The table lists the mean nearest-neighbour distance and effective hole mass of 8 sheets that contain chlorine, as calculated with PBE in GPAW.

```
crystal,mean nearest-neighbour distance (Å),hole mass (mₑ)
Cr2Br3Cl3,2.423,3.008
Cr2IBr3Cl2,2.468,3.393
Cr2I2Br3Cl,2.519,5.880
YInTe2Cl2,2.678,0.709
PbCl2,2.938,1.926
In2BrCl,2.932,0.448
YInSe2Cl2,2.591,0.936
InCl,2.852,0.684
```

Of all crystals in the table, In2BrCl has the smallest effective hole mass (0.448 mₑ) and Cr2I2Br3Cl the largest (5.880 mₑ). Crystals with a larger mean nearest-neighbour distance tend to have a smaller effective hole mass. This does not hold for every pair. Cr2I2Br3Cl has a larger mean nearest-neighbour distance than Cr2Br3Cl3 (2.519 Å against 2.423 Å), but a larger effective hole mass (5.880 mₑ against 3.008 mₑ). For PbCl2 and YInTe2Cl2, too, the tendency does not hold. The mean nearest-neighbour distance of PbCl2 is larger (2.938 Å against 2.678 Å), but an effective hole mass of 1.926 mₑ is calculated for PbCl2, which is larger than the 0.709 mₑ obtained for YInTe2Cl2.